Below are density of states near the Fermi level and density of 10 crystals of space group R-3m, calculated with PBEsol using VASP 6.6.1.

| crystal | DOS within 0.2 eV of the Fermi level (states/eV per atom) | density (g/cm³) |
|---|---|---|
| NbNi | 1.018 | 8.882 |
| Cu2PI | 0.532 | 6.806 |
| BaNa6P | 0.511 | 1.613 |
| Al4Cd | 0.429 | 4.210 |
| IrRuSi4 | 0.403 | 7.506 |
| LiBi | 0.377 | 7.677 |
| MoB2 | 0.306 | 7.213 |
| Ti3WC4 | 0.271 | 7.812 |
| Sb | 0.072 | 6.769 |
| BSb | 0.072 | 6.019 |

Density does not follow density of states near the Fermi level in any clear way here. At the top of the range in density stands NbNi with 8.882 g/cm³. At the bottom stands BaNa6P with 1.613 g/cm³.